# Mean nearest-neighbour distance, formation energy and density of states near the Fermi level for a set of crystals that contain arsenic

Below are mean nearest-neighbour distance, formation energy and density of states near the Fermi level of 10 crystals that contain arsenic, calculated with PBE using VASP. Only the mean atomic mass is not calculated. It is fixed by the formula.

| crystal | structure | mean atomic mass (u) | mean nearest-neighbour distance (Å) | formation energy (eV/atom) | DOS within 0.2 eV of the Fermi level (states/eV per atom) |
|---|---|---|---|---|---|
| SrCrFeAsO6 | R3 | 36.6 | 1.900 | -1.79 | 0.3 |
| InBAs2 | R3m | 68.9 | 2.249 | 0.26 | 0.1 |
| CdSiAs2 | R3m | 72.6 | 2.439 | 0.04 | 0.3 |
| AlCoAgAs | Pm | 67.2 | 2.448 | -0.06 | 0.6 |
| Al3Ga2BiAs4 | R3m | 72.9 | 2.511 | -0.30 | 0.0 |
| Li2Mg3As2S | P4/mmm | 33.6 | 2.615 | -0.76 | 0.2 |
| MgCuAsBr | P4/mmm | 60.7 | 2.639 | -0.27 | 0.6 |
| CaAlCuAs2 | Pmmm | 56.1 | 2.649 | -0.16 | 0.4 |
| Na2NiAs2 | Cmcm | 50.9 | 2.652 | -0.38 | 0.2 |
| Na4Hg2SbAs | Amm2 | 86.2 | 3.051 | -0.25 | 0.3 |

Formation energy does not follow mean nearest-neighbour distance in any clear way here. Of all entries, Na4Hg2SbAs has the largest mean nearest-neighbour distance (3.051 Å) and SrCrFeAsO6 the smallest (1.900 Å).